For 8 gold-doped crystals, the substitution energy and distance to the site's neighbours given here come from PBEsol calculations run in the unnamed plane-wave code.

| crystal | crystal structure | defect | substitution energy (eV) | mean distance to neighbours (Å) |
|---|---|---|---|---|
| TaIrSi | Pnma | Au-doped, cell of 24 atoms | 2.05 | 2.483 |
| NiCu | P4/mmm | Au-doped, cell of 32 atoms | 0.21 | 2.551 |
| Mg2AsI | P3m1 | Au-doped, −0.75% biaxial strain in the (0001) plane, cell of 36 atoms | 1.61 | 2.523 |
| Al6NiPt3 | P3m1 | Au-doped, cell of 30 atoms | 1.34 | 2.743 |
| AlPt3 | I4/mcm | Au-doped, cell of 32 atoms | 0.52 | 2.775 |
| TiPt3 | P6_3/mmc | Au-doped, cell of 32 atoms | 0.91 | 2.777 |
| ZrO2 | P2_1/c | Au-doped, cell of 24 atoms | 12.19 | 2.213 |
| AgPt3 | Cu3Au type | Au-doped, cell of 32 atoms | 0.17 | 2.806 |

A larger distance to the site's neighbours generally goes with a lower substitution energy across these crystals. Au-doped TiPt3 and Au-doped NiCu go against this tendency: Au-doped TiPt3 has the larger distance to the site's neighbours (2.777 Å against 2.551 Å), yet its substitution energy is higher (0.91 eV against 0.21 eV). For the 4 crystals that contain platinum, the mean distance to the site's neighbours comes to 2.775 Å, while the other crystals give 2.442 Å.

The energies refer to neutral defects and to atoms taken from or returned to the pure elements.